## Calculated lattice parameter b, band gap, mean nearest-neighbour distance and formation energy of crystals of space group Pmma

Using the unnamed code with PBEsol, lattice parameter b, band gap, mean nearest-neighbour distance and formation energy were computed for 6 crystals of space group Pmma, and these values make up the table below.

```
crystal    b (Å)  band gap (eV)  mean nearest-neighbour distance (Å)  formation energy (eV/atom)
Zr2TiSnO8   3.16           1.93                               2.0296                     -2.9070
ZrTiO4      3.11           1.88                               2.0054                     -3.2194
ZrSnO4      3.23           1.75                               2.0777                     -2.5908
Fe3Ni2Pt    3.62           0.00                               2.4980                     -0.0987
Mn3Ni2Pt    3.25           0.00                               2.5078                     -0.0190
Ni2PtRu3    3.75           0.00                               2.5750                      0.1563
```

Averaged over the 3 crystals that contain platinum, the band gap comes to 0.00 eV, compared with 1.85 eV for the rest. If the rows are compared pairwise, the one with the higher formation energy usually has the smaller band gap. Compare Zr2TiSnO8 with ZrTiO4. With -2.9070 eV/atom against -3.2194 eV/atom, Zr2TiSnO8 has the higher formation energy, and still its band gap is larger: 1.93 eV against 1.88 eV. Band gaps calculated with PBEsol are usually smaller than measured ones.